Calculations with PBEsol in CP2K gave the elastic constant C44, elastic constant C11 and elastic constant C12 of the 13 crystals that contain cobalt in this table.

\begin{tabular}{lrrr}
\hline
crystal & C44 (GPa) & C11 (GPa) & C12 (GPa) \\
\hline
KCoO2 (R-3m) & 70 & 287.66 & 85 \\
CoSi (P2\_13) & 130 & 396.78 & 153 \\
TaCoSn (half-Heusler) & 74 & 323.96 & 97 \\
NbCoSi (half-Heusler) & 112 & 362.13 & 131 \\
TaCoSi (half-Heusler) & 124 & 382.70 & 139 \\
CoS (rock salt) & 24 & 325.73 & 100 \\
Al2CoRu (P4/mmm) & 134 & 312.05 & 133 \\
FeCo (CsCl type) & 151 & 311.13 & 181 \\
AlCo (CsCl type) & 153 & 297.70 & 137 \\
LiCo2Sn (Heusler) & 89 & 183.35 & 108 \\
TiCo2Ir (P4/mmm) & 194 & 387.14 & 229 \\
CoSe (rock salt) & 19 & 262.77 & 82 \\
TiCoSi (half-Heusler) & 45 & 260.29 & 130 \\
\hline
\end{tabular}

The highest elastic constant C12 belongs to TiCo2Ir, at 229 GPa, and the lowest elastic constant C12 to CoSe, at 82 GPa. Crystals with a higher elastic constant C12 mostly have a higher elastic constant C44. CoSi and AlCo go against it. Although the elastic constant C12 of CoSi (153 GPa) is higher than that of AlCo (137 GPa), its elastic constant C44 (130 GPa) is lower than the 153 GPa of AlCo. The tendency fails for TaCoSi and Al2CoRu too. With 139 GPa against 133 GPa, the elastic constant C12 of TaCoSi is higher, yet its elastic constant C44, 124 GPa, is lower than the 134 GPa found for Al2CoRu.